**Crystals of space group Amm2: band gap, formation energy and mean nearest-neighbour distance**

The table lists band gap, formation energy and mean nearest-neighbour distance for 9 crystals of space group Amm2. All values were calculated with rVV10 in VASP.

<table>
<tr><th>crystal</th><th>band gap (eV)</th><th>formation energy (eV/atom)</th><th>mean nearest-neighbour distance (Å)</th></tr>
<tr><td>Hg2SeS</td><td>0.000</td><td>0.043</td><td>2.7334</td></tr>
<tr><td>WMoSe6</td><td>0.000</td><td>0.022</td><td>2.4244</td></tr>
<tr><td>TaReMoP3</td><td>0.000</td><td>-0.464</td><td>2.4916</td></tr>
<tr><td>TaWMoP3</td><td>0.000</td><td>-0.550</td><td>2.5013</td></tr>
<tr><td>In2ICl</td><td>1.038</td><td>-0.869</td><td>3.0515</td></tr>
<tr><td>MgGe3O4</td><td>1.291</td><td>-1.567</td><td>2.0115</td></tr>
<tr><td>MgGe2SnO4</td><td>1.246</td><td>-1.596</td><td>2.0427</td></tr>
<tr><td>ReMoO6</td><td>0.000</td><td>-1.873</td><td>1.8237</td></tr>
<tr><td>WMoO6</td><td>0.150</td><td>-2.173</td><td>1.8244</td></tr>
</table>

The mean nearest-neighbour distance ranges from 1.8237 Å for ReMoO6 to 3.0515 Å for In2ICl. Formation energy and mean nearest-neighbour distance go together, as a rule. A higher formation energy mostly comes with a larger mean nearest-neighbour distance. WMoSe6 breaks the tendency. With 0.022 eV/atom, its formation energy is higher than the -0.869 eV/atom of In2ICl. Its mean nearest-neighbour distance of 2.4244 Å is smaller than the 3.0515 Å of In2ICl.